I calculated the formation energy and mean nearest-neighbour distance of 6 crystals that contain lead with PBE+D3, using VASP, and the values are collected in the table below. The mean atomic mass is not something I calculated. It follows directly from the formula.

\begin{tabular}{lrrrr}
\hline
crystal & structure & formation energy (eV/atom) & mean atomic mass (u) & mean nearest-neighbour distance (Å) \\
\hline
Ba2SnPbO6 & P4/mmm & -2.01 & 70 & 2.28 \\
La2Cu2PbO6 & I4/mmm & -1.97 & 64 & 2.13 \\
CsPbCl3 & cubic perovskite & -1.70 & 89 & 3.07 \\
Sr6SnPbO2 & P4/mmm & -1.55 & 88 & 2.78 \\
SrPbAsBr & Pmm2 & -0.88 & 112 & 2.87 \\
Rb2Pb2H5Br & P4/mmm & -0.19 & 67 & 2.54 \\
\hline
\end{tabular}

I get the largest mean nearest-neighbour distance for CsPbCl3 (3.07 Å) and the smallest mean nearest-neighbour distance for La2Cu2PbO6 (2.13 Å). As far as I can see, mean atomic mass and mean nearest-neighbour distance tend to rise together here. One case that goes against this is Ba2SnPbO6 and Rb2Pb2H5Br: Ba2SnPbO6 has the higher mean atomic mass of the two (70 u against 67 u), yet its mean nearest-neighbour distance of 2.28 Å is smaller than the 2.54 Å of Rb2Pb2H5Br.